Calculated ionisation energy, minimum direct gap and electron affinity of films that contain copper

Calculations with PBEsol in GPAW 26.7.0 were performed for 13 films that contain copper, and the resulting ionisation energy, minimum direct gap and electron affinity are collected in the table below. Prior to these calculations, all structures were relaxed with PBE.

| crystal | crystal structure | film | ionisation energy (eV) | minimum direct gap (eV) | electron affinity (eV) |
|---|---|---|---|---|---|
| CuAgBr2(11-20) | P3m1 | 8.3 Å | 5.3 | 1.2 | 4.09 |
| SrCuO2(001) | Cmcm | 4.0 Å | 4.3 | 0.5 | 3.92 |
| CuInS2(110) | I-42d | 9.9 Å | 5.0 | 0.6 | 4.42 |
| NaCuO2(010) | C2/m | 8.3 Å | 4.2 | 0.6 | 3.66 |
| AlGaCu2O4(11-20) | P-3m1 | 5.9 Å | 4.9 | 1.0 | 3.96 |
| LiCuO(110) | I4/mmm | 12.0 Å | 4.0 | 1.6 | 2.39 |
| CuCl(10-10) | wurtzite | 10.0 Å | 5.0 | 1.2 | 3.79 |
| InCuSe2(110) | I-42d | 4.2 Å | 5.4 | 1.2 | 4.15 |
| MgCu2O3(100) | Pmmn | 8.1 Å | 4.6 | 0.3 | 4.41 |
| Cu2O(111) | Pn-3m | 7.5 Å | 4.5 | 0.5 | 3.99 |
| CuSbSe2(010) | Pnma | 6.1 Å | 4.8 | 0.8 | 4.07 |
| SrCaCu2Sb2(11-20) | P-3m1 | 6.8 Å | 4.0 | 0.3 | 3.72 |
| InCuTe2(110) | I-42d | 8.9 Å | 4.8 | 0.7 | 4.10 |

CuInS2(110) is found to have the largest electron affinity in the table (4.42 eV), while LiCuO(110) has the smallest (2.39 eV). For most entries, a higher ionisation energy is accompanied by a larger electron affinity. CuCl(10-10) and MgCu2O3(100) run against this tendency. Although CuCl(10-10) has the higher ionisation energy (5.0 eV, compared with 4.6 eV for MgCu2O3(100)), its electron affinity of 3.79 eV is smaller than the 4.41 eV of MgCu2O3(100).